# Net spin moments per atom across crystals of space group F-43m

For this table we took 13 crystals of space group F-43m and ran PBEsol calculations in GPAW 26.7.0 to get their net spin moments per atom. All the crystal structures had been relaxed beforehand with PBE, and those were the structures the calculations used. Unlike the other columns, the mean atomic mass needed no calculation, since the formula fixed it.

<table>
<tr><th>crystal</th><th>net moment per atom (μB)</th><th>mean atomic mass (u)</th></tr>
<tr><td>SrNbCrPbO6</td><td>0.300</td><td>54</td></tr>
<tr><td>AlFeNiPt</td><td>0.834</td><td>84</td></tr>
<tr><td>GaNiPtRe</td><td>0.000</td><td>127</td></tr>
<tr><td>SrNbCrSnO6</td><td>0.300</td><td>45</td></tr>
<tr><td>Fe2CoO4</td><td>1.101</td><td>34</td></tr>
<tr><td>FeCoAgPb</td><td>1.083</td><td>107</td></tr>
<tr><td>HfNbFe4</td><td>0.942</td><td>82</td></tr>
<tr><td>MnGaPtOs</td><td>0.994</td><td>127</td></tr>
<tr><td>SrCaHfRuO6</td><td>0.200</td><td>50</td></tr>
<tr><td>BaSrCrBiSe6</td><td>0.241</td><td>96</td></tr>
<tr><td>FeCuIr4Se8</td><td>0.289</td><td>109</td></tr>
<tr><td>MnFe4CoO8</td><td>0.857</td><td>33</td></tr>
<tr><td>AlFeNiAg</td><td>0.788</td><td>62</td></tr>
</table>

Fe2CoO4 stood out with the largest net spin moment per atom of the set, 1.101 μB, and GaNiPtRe with the smallest net spin moment per atom, 0.000 μB. The net spin moments per atom and mean atomic masses in the table did not line up in any clear way.